### Tabulated band gaps of crystals of space group I-42m that contain sulfur

Calculations with PBEsol in VASP provided the band gaps of 6 crystals of space group I-42m that contain sulfur, which are listed in the table below. Structural relaxation preceded these calculations and was performed with PBE. The mean atomic mass follows from the chemical formula, so it does not depend on the calculations.

| crystal | band gap (eV) | mean atomic mass (u) |
|---|---|---|
| FeCu2GeS4 | 0.00 | 48.0 |
| AlGaAg2S4 | 0.82 | 55.1 |
| TiCu4S4 | 1.40 | 47.8 |
| ZnGa2S4 | 1.71 | 47.6 |
| Na3PS4 | 2.64 | 28.5 |
| Li3PS4 | 2.71 | 22.5 |

Of all entries, Li3PS4 shows the largest band gap and FeCu2GeS4 the smallest, with values of 2.71 eV and 0.00 eV. The mean atomic mass and the band gap tend to move in opposite directions: where the mean atomic mass is higher, the band gap is mostly smaller.

The comparison of AlGaAg2S4 with FeCu2GeS4 departs from the trend: the mean atomic mass is 55.1 u for AlGaAg2S4 and 48.0 u for FeCu2GeS4, but the band gap is 0.82 eV and 0.00 eV, so AlGaAg2S4 has the larger value. FeCu2GeS4 and TiCu4S4 differ little in mean atomic mass (48.0 u and 47.8 u) but markedly in band gap (0.00 eV and 1.40 eV).